## Shear modulus, volume per atom and transverse speed of sound of crystals of four elements: calculated values

The following table covers 17 crystals of four elements. The shear modulus, volume per atom and transverse speed of sound given there were calculated in SevenNet with SevenNet-l3i5+D3(BJ). Unlike the other columns, the mean atomic mass is taken from the formula rather than from the calculations.

```
crystal,shear modulus (GPa),volume per atom (Å³),transverse speed of sound (km/s),mean atomic mass (u)
CdAg2GeSe4 (I-42m),9,26.2,1.262,90
Cd3Bi2S2Cl8 (C2/m),10,26.2,1.498,74
AlGaIn2Sb4 (Cm),15,31.7,1.653,102
ZrHf2Si3O12 (P1),15,16.7,1.907,40
TaBi2SbO8 (P2/c),35,15.8,2.163,71
Rb2TaNbO6 (I4mm),30,16.7,2.366,54
YScTa2O8 (P2),53,12.3,2.737,52
Ga2InCuO4 (P-6m2),51,12.0,2.788,48
Na2TaNbO6 (R3),54,12.1,3.082,42
Mg2TiGeO6 (Cc),42,12.2,3.417,27
Gd3YSc4O12 (Pm),76,12.5,3.487,47
AlGaIn2O6 (P-3m1),77,11.4,3.550,42
YBe2N2Cl (P-6m2),52,11.6,3.591,28
Al4GaAsP4 (I-4),39,20.7,3.607,38
Y4Hf3TiO14 (R-3m),94,12.7,3.681,53
SiGe2Sn3N8 (Cm),103,11.5,3.938,46
Sc8AlGaN10 (R-3m),119,10.7,5.085,30
```

There is a general tendency for the shear modulus to be higher where the transverse speed of sound is higher. An exception can be seen in Al4GaAsP4, whose transverse speed of sound (3.607 km/s) is higher than that of Na2TaNbO6 (3.082 km/s), while its shear modulus (39 GPa) is lower than that of Na2TaNbO6 (54 GPa). A further exception concerns Mg2TiGeO6 and YScTa2O8: Mg2TiGeO6 has the higher transverse speed of sound of the two (3.417 km/s against 2.737 km/s), yet its shear modulus is lower than that of YScTa2O8 (42 GPa against 53 GPa). In the table, Sc8AlGaN10 has the highest transverse speed of sound and CdAg2GeSe4 the lowest transverse speed of sound, with values of 5.085 km/s and 1.262 km/s respectively.